For 12 crystals of space group Cmmm, I ran PBEsol calculations in SIESTA 5.4.2 and collected the formation energies in the table below. The mean atomic mass follows from the formula alone and was not computed.

```
crystal    formation energy (eV/atom)  mean atomic mass (u)
ZrTi2N3                         -2.09                 38.16
Sc3InN4                         -1.73                 38.21
Ti3Nb2WN6                       -1.58                 49.77
Sn3PbO8                         -1.39                 57.61
Nb2W2CN3                        -0.67                 75.94
Al6Ni5Cu                        -0.61                 43.24
Ge3SnS4                         -0.45                 58.10
SrAgAu4                         -0.41                163.90
TaAl                            -0.24                103.97
PdPt3                           -0.03                172.91
Mn3Co2Ni                         0.02                 56.90
MnAg3                            0.22                 94.64
```

- ZrTi2N3 sits at the low end with a formation energy of -2.09 eV/atom, and MnAg3 at the high end with 0.22 eV/atom.
- There is a tendency for the mean atomic mass to be higher where the formation energy is higher.
- Compare Mn3Co2Ni with Nb2W2CN3: at 0.02 eV/atom against -0.67 eV/atom, the formation energy of Mn3Co2Ni is higher, while its mean atomic mass of 56.90 u is lower than the 75.94 u of Nb2W2CN3.